# Results for crystals that contain arsenic: density, mean nearest-neighbour distance and formation energy

The table below lists the density, mean nearest-neighbour distance and formation energy of 11 crystals that contain arsenic, which I calculated with PBE in CP2K. I took the mean atomic mass directly from the formula, as it did not come out of the calculations.

| crystal | mean atomic mass (u) | density (g/cm³) | mean nearest-neighbour distance (Å) | formation energy (eV/atom) |
|---|---|---|---|---|
| Cu3AsP (Pmm2) | 59 | 5.92 | 2.3404 | 0.0766 |
| AlTlAsP (P3m1) | 84 | 5.39 | 2.5264 | -0.1361 |
| Ga2In2Sb3As (R3m) | 101 | 5.25 | 2.6979 | -0.1401 |
| In4SbAsP2 (R3m) | 90 | 4.99 | 2.6407 | -0.1787 |
| In4SbAs3 (P-43m) | 101 | 5.29 | 2.7252 | -0.2023 |
| NaLiSn4As4 (P2/m) | 80 | 5.12 | 2.7843 | -0.2266 |
| Al2GaAs2N (P3m1) | 48 | 4.09 | 2.2046 | -0.2621 |
| Al5Sb2As2P (Imm2) | 56 | 3.65 | 2.4868 | -0.3512 |
| Ga2AsP (F-43m) | 61 | 4.54 | 2.4223 | -0.3947 |
| SrAu2As2 (P4/nmm) | 126 | 9.24 | 2.7939 | -0.5147 |
| NbAsP (Cm) | 66 | 6.31 | 2.5475 | -0.6150 |

- In terms of mean nearest-neighbour distance, SrAu2As2 was at the top with 2.7939 Å and Al2GaAs2N at the bottom with 2.2046 Å.
- Crystals with a larger mean nearest-neighbour distance mostly had a higher mean atomic mass as well.
- One exception was NaLiSn4As4: its mean nearest-neighbour distance was larger than that of Ga2In2Sb3As (2.7843 Å against 2.6979 Å), yet its mean atomic mass was lower (80 u against 101 u).

Some of these crystals exist only on paper, and calculations like these did not tell whether all of them can be made.